Here are 7 crystals that contain oxygen, and for each one we've got the c-axis lattice thermal conductivity at 300 K, band gap and minimum optical phonon frequency, computed with PBEsol using VASP 6.6.1.

```
crystal	structure	c-axis lattice thermal conductivity at 300 K (W/(m K))	band gap (eV)	min. optical phonon at Γ (cm⁻¹)
NaAlO2	R-3m	11.85	4.902	200
Na2CO3	P6_3/mcm	4.39	4.164	138
Zr3HfO8	I-42m	3.33	4.090	85
Sr2CaO3	P-3m1	6.80	3.195	99
CaGeO3	R-3c	2.23	2.862	52
Ba2AgClO2	R-3m	2.60	2.705	45
TiSnO4	I4_1md	6.54	1.661	78
```

Of all the crystals listed, NaAlO2 comes out with the highest c-axis lattice thermal conductivity at 300 K, 11.85 W/(m K), while CaGeO3 has the lowest, 2.23 W/(m K). There's a general trend here: the higher the c-axis lattice thermal conductivity at 300 K, the higher the minimum optical phonon frequency, more or less. It doesn't hold for Sr2CaO3 compared with Na2CO3. Its c-axis lattice thermal conductivity at 300 K is higher (6.80 W/(m K) against 4.39 W/(m K)), yet its minimum optical phonon frequency, at 99 cm⁻¹, is lower than that of Na2CO3, at 138 cm⁻¹.

Band gaps calculated with PBEsol are usually smaller than measured ones.